**Survey of formation energy, density and lattice parameter a across crystals of space group Pc**

For 7 crystals of space group Pc, the formation energy, density and lattice parameter a were calculated with MACE-MPA-0+D3(BJ) using MACE, and the results are collected in the table below. Of the quantities tabulated, only the mean atomic mass is obtained from the formula rather than calculated.

```
crystal,formation energy (eV/atom),mean atomic mass (u),density (g/cm³),a (Å)
HfGeO4,-2.805,52.5,8.291,4.868
HfTiO4,-3.500,48.4,7.395,4.964
SiGeO4,-2.397,27.5,2.998,5.036
ZnAg2SiO4,-1.558,46.7,5.868,5.546
ZnAg2SiSO3,-1.311,48.7,5.578,5.725
NaLiNb2Br12,-1.316,73.4,4.172,6.570
MgZnCd2Se4,-0.758,78.8,4.912,6.916
```

- The lattice parameter a ranges from 4.868 Å for HfGeO4 up to 6.916 Å for MgZnCd2Se4.
- On balance, a larger lattice parameter a goes with a higher formation energy in this set.
- HfTiO4 and HfGeO4 illustrate an exception: the lattice parameter a of HfTiO4 (4.964 Å) is larger than that of HfGeO4 (4.868 Å), but the formation energy of HfTiO4 (-3.500 eV/atom) is lower than that of HfGeO4 (-2.805 eV/atom).